### Volume per atom and maximum zone-centre phonon frequency without LO shift of crystals that contain nitrogen, a worked exercise

The volume per atom and maximum zone-centre phonon frequency without LO shift of 9 crystals that contain nitrogen appear in the table that follows. They come from calculations with r2SCAN+D4, carried out in the unnamed plane-wave code. The mean atomic mass is not a result of the calculations. It follows directly from the chemical formula.

| crystal | volume per atom (Å³) | mean atomic mass (u) | max. phonon at Γ, no LO shift (cm⁻¹) |
|---|---|---|---|
| GaInN2 (P-4m2) | 13.243 | 53.1 | 636.91 |
| GaN (zinc blende) | 11.261 | 41.9 | 553.89 |
| GaN (P6_3/mmc) | 11.072 | 41.9 | 674.66 |
| AlN (P6_3/mmc) | 9.629 | 20.5 | 710.97 |
| CuBC4N4 (P-43m) | 15.494 | 17.8 | 2319.98 |
| B2PN (P-6m2) | 13.347 | 16.7 | 1366.64 |
| MgBe2N2 (P-3m1) | 7.499 | 14.1 | 818.17 |
| Li3N (P6/mmm) | 10.792 | 8.7 | 691.00 |
| LiH2N (I-4) | 7.695 | 5.7 | 3510.58 |

- Looking down the maximum zone-centre phonon frequency without LO shift column, the values run from 553.89 cm⁻¹ for GaN (zinc blende) up to 3510.58 cm⁻¹ for LiH2N.
- Crystals with a higher mean atomic mass tend, on the whole, to have a lower maximum zone-centre phonon frequency without LO shift.
- Compare CuBC4N4 with Li3N. The mean atomic mass of CuBC4N4 is higher (17.8 u against 8.7 u), while its maximum zone-centre phonon frequency without LO shift is higher (2319.98 cm⁻¹ against 691.00 cm⁻¹).